**Band gaps of crystals that contain oxygen**

The table lists the band gaps of 14 crystals that contain oxygen, as calculated with LDA in FLEUR. Structural relaxation was carried out in advance with PBE. The column of mean atomic masses is taken from the formulas and does not stem from the calculations.

```json
[
  {"crystal": "Li2ZrNiO4", "structure": "C2/m", "band gap (eV)": 0.82, "mean atomic mass (u)": 28},
  {"crystal": "TiGeO3", "structure": "P4mm", "band gap (eV)": 1.67, "mean atomic mass (u)": 34},
  {"crystal": "MgSnO3", "structure": "R-3", "band gap (eV)": 2.44, "mean atomic mass (u)": 38},
  {"crystal": "LiAgO", "structure": "I4/mmm", "band gap (eV)": 1.11, "mean atomic mass (u)": 44},
  {"crystal": "Ga2CdO4", "structure": "spinel", "band gap (eV)": 1.50, "mean atomic mass (u)": 45},
  {"crystal": "BaHfAl2O6", "structure": "P4/mmm", "band gap (eV)": 1.99, "mean atomic mass (u)": 47},
  {"crystal": "LaTiO3", "structure": "cubic perovskite", "band gap (eV)": 0.00, "mean atomic mass (u)": 47},
  {"crystal": "Ca2TaInO6", "structure": "P4/mmm", "band gap (eV)": 1.16, "mean atomic mass (u)": 47},
  {"crystal": "Nb2RuWO8", "structure": "P-1", "band gap (eV)": 0.00, "mean atomic mass (u)": 50},
  {"crystal": "BaO2", "structure": "I4/mmm", "band gap (eV)": 2.10, "mean atomic mass (u)": 56},
  {"crystal": "HfO2", "structure": "I4_1/amd", "band gap (eV)": 4.21, "mean atomic mass (u)": 70},
  {"crystal": "AlBi3O6", "structure": "R3", "band gap (eV)": 2.24, "mean atomic mass (u)": 75},
  {"crystal": "InAgO", "structure": "half-Heusler", "band gap (eV)": 0.00, "mean atomic mass (u)": 80},
  {"crystal": "Cs6IBrO2", "structure": "P4/mmm", "band gap (eV)": 0.15, "mean atomic mass (u)": 104}
]
```

Within this set of crystals, the mean atomic mass shows no evident dependence on the band gap.